This table holds 11 crystals that contain sulfur. Its columns give the formation energy, density and mean nearest-neighbour distance. All values came from PBE calculations in VASP.

```
crystal,structure,formation energy (eV/atom),density (g/cm³),mean nearest-neighbour distance (Å)
Zn7Te2Se2S3,Imm2,-0.64,4.9,2.434
Cd2HgSeS2,Imm2,-0.47,5.7,2.599
Sn5Se3S2,R-3m,-0.42,5.6,2.979
Hg8Te3SeS4,P3m1,-0.11,7.3,2.656
Nb3S2O2,Pm,-1.51,5.3,2.241
Rb2S3,Cmc2_1,-0.80,2.8,2.588
GaIn4CuS8,F-43m,-0.52,4.6,2.428
GePb3Te2S2,P4/mmm,-0.29,7.1,3.023
PbS,rock salt,-0.54,7.3,3.006
SrSnS3,R3m,-0.74,4.1,2.766
Ti2SN2,Cmc2_1,-1.26,2.8,1.985
```

Density and formation energy tended to rise together. A higher density usually came with a higher formation energy. Compare Nb3S2O2 with SrSnS3. The density of Nb3S2O2 was 5.3 g/cm³, that of SrSnS3 was 4.1 g/cm³. The formation energy came to -1.51 eV/atom and -0.74 eV/atom. So the formation energy of Nb3S2O2 was lower, against the tendency.

Another case went against the trend. We compared PbS with Sn5Se3S2. The density was higher for PbS (7.3 g/cm³ against 5.6 g/cm³). The formation energy of PbS was lower than that of Sn5Se3S2, though (-0.54 eV/atom against -0.42 eV/atom). Hg8Te3SeS4 had the highest formation energy in the table, -0.11 eV/atom. Nb3S2O2 had the lowest, -1.51 eV/atom. The 3 crystals that contain tellurium had a mean formation energy of -0.35 eV/atom. The others averaged -0.78 eV/atom.